## Computed electronic permittivity, heat capacity at 300 K, shear modulus and maximum zone-centre phonon frequency without LO shift for crystals that contain scandium

For 9 crystals that contain scandium, I calculated the electronic permittivity, heat capacity at 300 K, shear modulus and maximum zone-centre phonon frequency without LO shift with PBEsol as implemented in VASP 6.6.1. The results are collected in the following table.

```
crystal   structure  electronic relative permittivity  isobaric heat capacity at 300 K (J/(K·mol of atoms))  shear modulus (GPa)  max. phonon at Γ, no LO shift (cm⁻¹)
Sc2Si2O7       C2/m                               3.6                                                  16.8                 72.5                                  1136
ScBO3          R-3c                               4.0                                                  16.0                 80.7                                  1216
ScAlO3          R3c                               4.2                                                  17.8                103.3                                   700
Sc2O3          C2/m                               4.7                                                  19.3                 57.7                                   665
ScAuO2     P6_3/mmc                               7.6                                                  20.1                 43.5                                   692
YScInN3        P3m1                               9.4                                                  20.7                106.5                                   587
ScGaInN3       P3m1                               9.4                                                  20.6                106.5                                   621
Sc2AlN3       P-3m1                               9.5                                                  18.5                156.8                                   698
Sc2GaN3       P-3m1                               9.8                                                  19.6                116.6                                   647
```

Looking at the shear moduli and electronic permittivities together, a higher shear modulus is mostly accompanied by a higher electronic permittivity. For ScBO3 and ScAuO2, the trend is reversed: ScBO3 has the higher shear modulus of the two (80.7 GPa and 43.5 GPa), but the electronic permittivity of ScBO3 (4.0) is lower than that of ScAuO2 (7.6). The 5 crystals that contain oxygen have a mean shear modulus of 71.5 GPa, compared with 121.6 GPa for the others. I obtain the highest shear modulus for Sc2AlN3, with 156.8 GPa, and the lowest for ScAuO2, with 43.5 GPa.